Values of band gaps in crystals of space group I4_1md

Calculations with mBJ, run in VASP, provide the band gaps of the 6 crystals of space group I4_1md below. The calculations use crystal structures relaxed beforehand with another method, r2SCAN. The mean atomic mass listed here derives from the formula and needs no calculation.

| crystal | mean atomic mass (u) | band gap (eV) |
|---|---|---|
| SiCO4 | 17.3 | 6.671 |
| SnSiO4 | 35.1 | 4.235 |
| NbN | 53.5 | 0.403 |
| NbP | 61.9 | 0.000 |
| NaBiSO | 70.0 | 1.085 |
| NbAs | 83.9 | 0.000 |

A mean band gap of 0.134 eV holds for the 3 crystals that contain niobium, against 3.997 eV for the rest. Crystals with a larger band gap tend to have a lower mean atomic mass, though not in every case. Against the trend, the mean atomic mass of NaBiSO is higher than that of NbN, 70.0 u against 53.5 u, although its band gap is larger, 1.085 eV against 0.403 eV.